## Effective electron mass, density, volume per atom and formation energy for a set of crystals that contain tin

Below are the effective electron mass, density, volume per atom and formation energy of 12 crystals that contain tin. All values come from PBEsol calculations run in VASP 6.6.1.

```
crystal      structure  electron mass (mₑ)  density (g/cm³)  volume per atom (Å³)  formation energy (eV/atom)
Ge5SnN8             Pm                0.22              5.4                  13.0                       -0.11
Si3Sn3N8            R3                0.23              5.4                  12.1                       -0.36
LiInSn2O6           R3                0.25              6.3                  12.0                       -1.79
CdSiGeSnO7          P1                0.30              5.4                  12.5                       -1.95
K8Si3SnO12          Pm                0.49              3.3                  14.9                       -2.13
Mg2GeSnO6           R3                0.32              5.4                  10.4                       -2.20
BaAl2SnO6        I-42m                0.24              6.1                  11.0                       -2.46
Mg4SiSnO8         P3m1                0.41              3.9                  11.3                       -2.51
CaTi2SnO6       P4/mmm                0.59              5.0                  11.6                       -2.77
SrSc2SnO6          R32                0.39              5.1                  12.8                       -2.80
Sr3ZrHfSnO9       Amm2                0.43              6.4                  13.8                       -3.06
Zr2HfSnO8         Amm2                0.53              7.5                  11.2                       -3.08
```

For effective electron mass, the range runs from 0.22 mₑ for Ge5SnN8 up to 0.59 mₑ for CaTi2SnO6. With some exceptions, the crystals whose effective electron mass is larger show a lower formation energy. For K8Si3SnO12 and SrSc2SnO6, things go the other way: K8Si3SnO12 leads in effective electron mass with 0.49 mₑ against 0.39 mₑ, but its formation energy is higher, at -2.13 eV/atom compared with -2.80 eV/atom. Another exception concerns CdSiGeSnO7 and BaAl2SnO6. With 0.30 mₑ against 0.24 mₑ, CdSiGeSnO7 has the larger effective electron mass of the two, but its formation energy (-1.95 eV/atom) is higher than that of BaAl2SnO6 (-2.46 eV/atom). Taking the 3 crystals that contain germanium separately, their mean effective electron mass is 0.28 mₑ, and that of the others 0.40 mₑ.